## Calculated shear modulus, minimum optical phonon frequency, transverse speed of sound and longitudinal speed of sound for crystals that contain lead

Below are the shear modulus, minimum optical phonon frequency, transverse speed of sound and longitudinal speed of sound for 6 crystals that contain lead. All values are my own calculations, done with vdW-DF-C09 in SIESTA.

| crystal | structure | shear modulus (GPa) | min. optical phonon at Γ (cm⁻¹) | transverse speed of sound (km/s) | longitudinal speed of sound (km/s) |
|---|---|---|---|---|---|
| HfTiPb2O6 | P4/mmm | 97.8 | -228.3 | 3.238 | 5.817 |
| GePb3C2 | Imm2 | 27.6 | 40.8 | 1.791 | 3.397 |
| Sr2PbO4 | I4/mmm | 54.2 | -57.8 | 2.904 | 5.199 |
| TaPb2BiO6 | Pmna | 44.8 | -153.6 | 2.137 | 4.306 |
| Ba3Al2Pb2 | Immm | 18.9 | 33.1 | 1.793 | 3.172 |
| Ag2PbS2 | P-3m1 | 20.6 | 60.6 | 1.658 | 3.650 |

The minimum optical phonon frequency ranges from -228.3 cm⁻¹ for HfTiPb2O6 to 60.6 cm⁻¹ for Ag2PbS2. As a rule in this table, a higher minimum optical phonon frequency goes together with a lower transverse speed of sound. One pair that does not fit is Sr2PbO4 (minimum optical phonon frequency -57.8 cm⁻¹, transverse speed of sound 2.904 km/s) and TaPb2BiO6 (minimum optical phonon frequency -153.6 cm⁻¹, transverse speed of sound 2.137 km/s). The minimum optical phonon frequency of Sr2PbO4 is higher, and still its transverse speed of sound is higher.

Where the table shows a phonon frequency below zero, the frequency is in fact imaginary, so the structure would not stay in this form.